**Summary of density of states near the Fermi level and work function for films with (110) faces that contain oxygen**

This memo covers 9 films with (110) faces that contain oxygen. Their density of states near the Fermi level and work function were calculated with Quantum ESPRESSO 7.5 using PBEsol, and the results are tabulated below.

```
crystal          crystal structure                     film  DOS within 0.2 eV of the Fermi level (states/eV per atom)  work function (eV)
LaO(110)                 rock salt                    3.6 Å                                                        2.0               3.171
Ti8Mn4C3O3(110)                  –   7 Å, Mn at the surface                                                        0.8               3.612
NbO(110)                         –   8 Å, Nb at the surface                                                        0.7               3.400
Ti3Se2O4(110)                    –   8 Å, Se at the surface                                                        0.7               4.424
Cd3Cu2O5(110)                    –   9 Å, Cu at the surface                                                        0.5               5.651
Ba2LiOsO6(110)               Fm-3m                    8.6 Å                                                        0.5               4.200
Ti9Se4O14(110)                   –  12 Å, Se at the surface                                                        0.5               4.386
VO2(110)                  P4_2/mnm                    6.4 Å                                                        0.4               5.261
TaWO4(110)                  I4_1md                    9.8 Å                                                        0.3               4.915
```

- LaO(110) shows the highest density of states near the Fermi level in the table, at 2.0 states/eV per atom, whilst TaWO4(110) shows the lowest, at 0.3 states/eV per atom.
- Crystals whose density of states near the Fermi level is higher mostly show a smaller work function.
- This does not hold for every pair. Ti3Se2O4(110) has the higher density of states near the Fermi level (0.7 states/eV per atom against 0.5 states/eV per atom for Ba2LiOsO6(110)), yet its work function is larger: 4.424 eV against 4.200 eV.